Here are 7 crystals that contain magnesium with their minimum direct gaps. The values come from GLLB-SC calculations run in GPAW 26.7.0. The crystal structures were relaxed with PBE beforehand. Mean atomic mass comes from the formula alone, not from the calculations.

| crystal | minimum direct gap (eV) | mean atomic mass (u) |
|---|---|---|
| BaMg2Bi2 (P-3m1) | 1.33 | 120.78 |
| MgZn3O4 (P-43m) | 3.17 | 35.56 |
| MgH2 (rutile) | 8.02 | 8.77 |
| MgCdSiGeO6 (R3) | 5.07 | 33.34 |
| Mg3Te2Se (P6_3mc) | 3.86 | 67.85 |
| MgCdTe2 (P-4m2) | 2.52 | 97.98 |
| MgZn2CdO4 (Pm) | 2.44 | 41.43 |

MgH2 has the largest minimum direct gap in the table at 8.02 eV, and BaMg2Bi2 the smallest at 1.33 eV. There is a rough inverse trend. A larger minimum direct gap usually comes with a lower mean atomic mass. This does not hold for Mg3Te2Se and MgZn3O4, though: the minimum direct gap of Mg3Te2Se is larger (3.86 eV compared with 3.17 eV), yet its mean atomic mass is higher than that of MgZn3O4 (67.85 u compared with 35.56 u).